We calculated the mean nearest-neighbour distance, density of states near the Fermi level and density of 11 crystals that contain titanium. The method was PBEsol, and the program was VASP. The mean atomic mass is given for reference. It is obtained from the formula, not from the calculations.

| crystal | structure | mean nearest-neighbour distance (Å) | mean atomic mass (u) | DOS within 0.2 eV of the Fermi level (states/eV per atom) | density (g/cm³) |
|---|---|---|---|---|---|
| TiAgPdSi | F-43m | 2.681 | 72.56 | 0.65 | 8.12 |
| Ti4TaC5 | I4/mmm | 2.133 | 43.25 | 0.22 | 7.07 |
| Ti2Pt | antifluorite | 2.617 | 96.94 | 1.02 | 8.75 |
| HfTi2C2N | I4mm | 2.114 | 52.04 | 0.26 | 8.18 |
| TiMo3C4 | C2/m | 2.140 | 47.97 | 0.44 | 7.91 |
| Ti2W3CN4 | P3m1 | 2.138 | 71.53 | 0.39 | 12.00 |
| Zr2TiNbN4 | Pmmm | 2.199 | 47.41 | 0.39 | 7.22 |
| TiWN | R3m | 2.079 | 81.90 | 0.56 | 11.41 |
| TiNbV2N4 | P3m1 | 1.984 | 37.34 | 0.46 | 5.76 |
| HfTi3C4 | Pmmm | 2.151 | 46.27 | 0.27 | 7.05 |
| LaTi2BiO6 | Cm | 2.064 | 53.96 | 0.22 | 7.42 |

The density of Ti2W3CN4 is the highest in this set, at 12.00 g/cm³. At the other end, TiNbV2N4 has a density of 5.76 g/cm³. There is a tendency for mean atomic mass and density to move in the same direction. Crystals with a higher mean atomic mass mostly show a higher density. The trend does not hold for Ti2Pt and Ti2W3CN4. Ti2Pt has a higher mean atomic mass than Ti2W3CN4 (96.94 u and 71.53 u). Its density of 8.75 g/cm³ is still lower than the 12.00 g/cm³ of Ti2W3CN4. The volume per atom is 18.395 Å³ in Ti2Pt and 9.899 Å³ in Ti2W3CN4. This explains why Ti2Pt is the less dense of the two despite its heavier atoms. Density is the ratio of mean atomic mass to volume per atom, and the volume term dominates here. Compare TiAgPdSi and Ti2W3CN4. Their mean atomic masses are 72.56 u and 71.53 u, nearly equal. Their densities are 8.12 g/cm³ and 12.00 g/cm³, clearly different. These calculations say nothing about whether all the crystals can be made. A few of them exist only on paper.